Each row of the table is one of 9 crystals with the zinc-blende structure, and the columns give its lattice parameter a, elastic constant C44 and Debye temperature. The numbers were calculated in CP2K with PBE+D3.

| crystal | a (Å) | C44 (GPa) | elastic Debye temperature (K) |
|---|---|---|---|
| InP | 5.9337 | 41.1 | 287.25 |
| GaBi | 6.4104 | 28.2 | 180.02 |
| LiBr | 5.7824 | 9.7 | 168.03 |
| BAs | 4.7954 | 147.4 | 676.44 |
| InN | 5.0460 | 77.7 | 367.02 |
| AlAs | 5.7020 | 53.1 | 388.43 |
| CdTe | 6.5426 | 18.4 | 152.87 |
| CdS | 5.8763 | 25.4 | 214.43 |
| GaAs | 5.7289 | 52.0 | 324.89 |

BAs has the highest elastic constant C44 in the table, at 147.4 GPa. The lowest elastic constant C44 belongs to LiBr, at 9.7 GPa. As a rule, the Debye temperature is higher where the elastic constant C44 is higher. This is a tendency, not a strict law. GaBi and CdS are an example where the tendency fails: the elastic constant C44 of GaBi is higher (28.2 GPa against 25.4 GPa), and still its Debye temperature, 180.02 K, is lower than the 214.43 K found for CdS.